**Maximum shift of a host atom and defect formation energy in a set of boron interstitials**

For 9 boron interstitials, the maximum shift of a host atom and defect formation energy were calculated with PBE, using the unnamed code, and are listed in the table.

```
crystal      crystal structure                                                                   defect  max. shift of a host atom (Å)  defect formation energy (eV)
Ti3MoN2                   Imm2  B interstitial, −3% biaxial strain in the (001) plane, cell of 31 atoms                          0.105                        −0.429
PtRh                    P4/mmm                                         B interstitial, cell of 33 atoms                          0.120                        −0.325
TiNbAl2Ru4                R-3m                                         B interstitial, cell of 33 atoms                          0.482                         1.052
LaFe4Sb12                 Im-3                                         B interstitial, cell of 35 atoms                          0.455                         1.711
Cu2H                      R-3m                                         B interstitial, cell of 37 atoms                          0.222                         1.925
GaBSb2                   P-4m2                                         B interstitial, cell of 65 atoms                          0.777                         1.980
GaIn2B3P3N3               P31m                                         B interstitial, cell of 37 atoms                          0.734                         3.105
Hf2TiCN2                  Imm2                                         B interstitial, cell of 31 atoms                          0.574                         3.781
BP                 zinc blende                                         B interstitial, cell of 55 atoms                          0.740                         5.720
```

The defect formation energy is highest for the B interstitial in BP and lowest for the B interstitial in Ti3MoN2, with values of 5.720 eV and −0.429 eV. In most cases, a crystal whose defect formation energy is higher also has a larger maximum shift of a host atom. For the B interstitial in Cu2H and the B interstitial in TiNbAl2Ru4, the relation is reversed. The defect formation energy of the B interstitial in Cu2H is higher (1.925 eV against 1.052 eV), but its maximum shift of a host atom is smaller (0.222 Å against 0.482 Å). The same kind of exception appears for the B interstitial in Hf2TiCN2 and the B interstitial in GaBSb2. Of the two, the B interstitial in Hf2TiCN2 has the higher defect formation energy, 3.781 eV against 1.980 eV, but its maximum shift of a host atom is smaller: 0.574 Å against 0.777 Å for the B interstitial in GaBSb2. On average, the defect formation energy is 3.602 eV for the 3 crystals that contain boron, and 1.286 eV for the rest. Each defect is neutral, and its energy is computed for atoms exchanged with the pure elements.